Results for films that contain tungsten: work function, density of states near the Fermi level and surface energy

I computed the work function, density of states near the Fermi level and surface energy for 9 films that contain tungsten with PBE, using CP2K, and collect the results in the following table.

```
crystal	crystal structure	film	work function (eV)	DOS within 0.2 eV of the Fermi level (states/eV per atom)	surface energy (J/m²)
WMo3N2(010)	Imm2	4.2 Å	3.442	0.826	2.0
WPb2(0001)	P6_222	12.7 Å	4.184	0.767	0.4
VW2Si4Ge2(010)	Fmmm	8.0 Å	4.332	0.674	1.9
WMoN(110)	Imma	6.0 Å	4.354	0.925	2.7
WMo(001)	Imma	4.4 Å	4.467	0.833	2.9
TiRu2W(110)	P4/mmm	10.4 Å	4.557	0.989	2.4
WC(11-20)	WC type	5.8 Å	4.692	0.598	3.8
TaW(010)	Cmmm	9.2 Å	4.898	0.823	2.8
WSi2(100)	I4/mmm	6.5 Å	5.010	0.702	2.7
```

Crystals with a larger work function mostly have a higher surface energy as well. One counterexample is WSi2(100) compared with WMo(001). Its work function is larger (5.010 eV versus 4.467 eV), while its surface energy is lower (2.7 J/m² versus 2.9 J/m²).